Table of elastic constant C33 and formation energy for crystals of space group P6/mmm

This table gives calculated values of the elastic constant C33 and formation energy for 10 crystals of space group P6/mmm. All values come from PET-OMat-S calculations run in UPET.

| crystal | C33 (GPa) | formation energy (eV/atom) |
|---|---|---|
| YGa2 | 71.39 | -0.65 |
| ThCo2 | 117.78 | -0.23 |
| LaCu2 | 76.29 | -0.23 |
| FeB2 | 168.34 | -0.08 |
| LaTiPb4 | 100.43 | 0.01 |
| YIn2Ru3 | 255.35 | 0.08 |
| CeCo3Ag2 | 211.92 | 0.14 |
| YZn3C2 | 264.53 | 0.63 |
| LaZn3C2 | 231.18 | 0.65 |
| ScZn3C2 | 290.05 | 0.70 |

The elastic constant C33 ranges from 71.39 GPa for YGa2 to 290.05 GPa for ScZn3C2. As a tendency, a crystal with a higher elastic constant C33 also has a higher formation energy. Not every pair fits. Take ThCo2 (elastic constant C33 117.78 GPa, formation energy -0.23 eV/atom) and LaTiPb4 (elastic constant C33 100.43 GPa, formation energy 0.01 eV/atom): ThCo2 has the higher elastic constant C33, yet its formation energy is lower.